We calculated Debye temperature and Young's modulus for 13 crystals that contain rubidium with MACE-MPA-0+D3(BJ), using MACE 0.3.16. The table gives the results. Unlike the other columns, the mean atomic mass comes from the formula alone.

| crystal | mean atomic mass (u) | elastic Debye temperature (K) | Young's modulus (GPa) |
|---|---|---|---|
| RbPbI3 (cubic perovskite) | 135 | 108.6 | 17.16 |
| Rb2KNaS6 (Cm) | 43 | 200.6 | 22.43 |
| RbKSn2O3 (R-3m) | 59 | 239.8 | 43.85 |
| RbLiTa2O6 (Fm-3m) | 55 | 567.9 | 288.05 |
| Rb3AuO2 (R-3c) | 81 | 152.9 | 25.90 |
| Rb2MnF6 (Fm-3m) | 38 | 223.8 | 27.69 |
| CsRbMnF6 (F-43m) | 43 | 238.6 | 35.51 |
| Cs3RbAs4O8 (Pm) | 57 | 165.4 | 21.77 |
| CsRb3As4O8 (Pm) | 51 | 185.0 | 25.09 |
| CsRbSnBr6 (F-43m) | 91 | 126.7 | 16.96 |
| CsRbNi2Cl6 (P-6m2) | 55 | 199.3 | 28.49 |
| Rb2CdSeSO6 (R-3m) | 45 | 276.7 | 52.01 |
| RbKS3 (Cmc2_1) | 44 | 213.9 | 25.59 |

The highest Young's modulus is found for RbLiTa2O6 and the lowest Young's modulus for CsRbSnBr6, at 288.05 GPa and 16.96 GPa. Crystals with a higher Debye temperature mostly have a higher Young's modulus. Rb2KNaS6 departs from this. Its Debye temperature is higher than that of Rb3AuO2 (200.6 K against 152.9 K), yet its Young's modulus is lower (22.43 GPa against 25.90 GPa).